Point defects in crystals that contain indium: distance to the site's neighbours, density of states near the Fermi level and change in volume per atom

This table lists distance to the site's neighbours, density of states near the Fermi level and change in volume per atom for 12 point defects in crystals that contain indium. All values were calculated with PBEsol in VASP 6.6.1.

| crystal | crystal structure | defect | mean distance to neighbours (Å) | DOS within 0.4 eV of the Fermi level (states/eV per atom) | change in volume (%) |
|---|---|---|---|---|---|
| Al3InC3 | P-6m2 | 16.7% N | 2.052 | 0.24 | -1.85 |
| Nb2InC | P6_3/mmc | N-doped, cell of 32 atoms | 2.166 | 0.45 | -0.34 |
| InN | rock salt | 12.5% V | 2.222 | 0.24 | -3.05 |
| Hf3InN4 | Pm-3m | Mn-doped, cell of 32 atoms | 2.244 | 0.24 | -1.90 |
| In4Sb2AsP | Cm | 12.5% Si, +3% biaxial strain in the (001) plane | 2.595 | 0.13 | -1.63 |
| In2SbAs | R3m | Hg-doped, cell of 28 atoms | 2.712 | 0.15 | -0.46 |
| In3As2N | P3m1 | S-doped, cell of 24 atoms | 2.730 | 0.12 | 4.76 |
| In2NiAu | C2/m | 16.7% Pt | 2.770 | 0.40 | 1.45 |
| In3Ni2Au2Sn3 | P3m1 | 16.7% Ga | 2.849 | 0.36 | -1.19 |
| In2Ag3Sn | P4/mmm | 16.7% Li | 3.030 | 0.32 | -0.37 |
| Zr2InC | P6_3/mmc | 25% Al | 3.180 | 0.35 | -1.31 |
| In | I4/mmm | 12.5% Gd | 3.281 | 0.71 | -2.15 |

The distances to the site's neighbours and the changes in volume per atom in this table are not clearly related. The 3 crystals that contain arsenic have a mean change in volume per atom of 0.89 %. The others have a mean of -1.19 %.